## Crystals of space group R3m: maximum zone-centre phonon frequency without LO shift, mean nearest-neighbour distance and density

For 12 crystals of space group R3m, the maximum zone-centre phonon frequency without LO shift, mean nearest-neighbour distance and density were computed at the GFN1-xTB level in tblite and are listed here. The mean atomic mass was not a result of the calculations. It follows from the formula.

```
crystal      max. phonon at Γ, no LO shift (cm⁻¹)  mean atomic mass (u)  mean nearest-neighbour distance (Å)  density (g/cm³)
GeSn9                                       225.8                 114.1                                 2.75            5.720
In4SbAs2P                                   327.2                  95.2                                 2.63            5.431
In5SbAs3P                                   319.6                  95.2                                 2.63            5.464
Ge7Sn3                                      243.8                  86.5                                 2.54            5.372
In7Sb2P5                                    336.9                  85.9                                 2.61            5.003
Ge5Sn2C                                     591.8                  76.6                                 2.35            5.619
Ga2In5As3P4                                 364.5                  75.9                                 2.52            4.940
Ga2In3AsP4                                  370.2                  68.3                                 2.50            4.598
AlGa4As5                                    332.3                  68.0                                 2.47            4.797
Si4GeSn3                                    381.6                  67.6                                 2.52            4.320
AlGa2In2P5                                  389.8                  55.1                                 2.43            3.892
Al5SbAs3P                                   409.5                  51.2                                 2.41            3.831
```

In most cases, the crystals with the higher maximum zone-centre phonon frequency without LO shift showed the smaller mean nearest-neighbour distance. Comparing Si4GeSn3 with AlGa4As5 gave an exception. Si4GeSn3 had a higher maximum zone-centre phonon frequency without LO shift, 381.6 cm⁻¹ against 332.3 cm⁻¹, and still a mean nearest-neighbour distance that was larger, 2.52 Å against 2.47 Å.